For 19 crystals that contain cobalt, the net spin moment per atom, mean nearest-neighbour distance and density listed here come from calculations with PBE, carried out in VASP.

| crystal | structure | net moment per atom (μB) | mean nearest-neighbour distance (Å) | density (g/cm³) |
|---|---|---|---|---|
| Hf2CoPt3Si4 | P-4m2 | 0.060 | 2.4587 | 11.980 |
| Li4Co3RuO8 | R-3m | 0.062 | 1.9979 | 5.223 |
| Al5Co4Ni | P4/m | 0.104 | 2.4721 | 6.082 |
| Co3Si2SeS | R3m | 0.105 | 2.2348 | 6.122 |
| Co4SnP | P-6m2 | 0.240 | 2.3750 | 8.752 |
| CoNi4Cu | Cm | 0.675 | 2.4710 | 8.924 |
| CoPd2Pt | Cm | 0.733 | 2.6738 | 13.390 |
| TiAlCoMo | F-43m | 0.734 | 2.6607 | 6.577 |
| CoNi3Pt2 | C2/m | 0.755 | 2.5584 | 13.589 |
| Mn2AlInCo4 | R-3m | 1.042 | 2.4408 | 8.126 |
| MgCo4O5 | R3m | 1.137 | 1.9516 | 4.862 |
| MnCoPtRu | P4mm | 1.161 | 2.5758 | 12.696 |
| Fe2CoNi3Pt2 | C2/m | 1.258 | 2.5839 | 12.195 |
| Co3Au | Cu3Au type | 1.312 | 2.6180 | 12.229 |
| InFe2Co4Si | R-3m | 1.335 | 2.3921 | 8.306 |
| Fe2Co7Ni | P3m1 | 1.677 | 2.4682 | 8.787 |
| Fe2CoNi2 | I4/mmm | 1.687 | 2.4325 | 8.397 |
| Fe6Co2Ni3Pt | Pm | 1.770 | 2.4984 | 9.674 |
| Fe6Co4NiPd | I4/mmm | 2.021 | 2.4744 | 8.560 |

There is a general trend linking the two properties. Crystals whose density is higher mostly have a mean nearest-neighbour distance that is larger too. The comparison between Hf2CoPt3Si4 and TiAlCoMo breaks the pattern. The density is 11.980 g/cm³ for Hf2CoPt3Si4 and 6.577 g/cm³ for TiAlCoMo, but the mean nearest-neighbour distance of Hf2CoPt3Si4, 2.4587 Å, is smaller than the 2.6607 Å found for TiAlCoMo. The largest mean nearest-neighbour distance in the table belongs to CoPd2Pt, at 2.6738 Å, while MgCo4O5 sits at the other end with 1.9516 Å.

PBE usually gives volumes slightly larger than measured ones, and therefore densities that are slightly too low.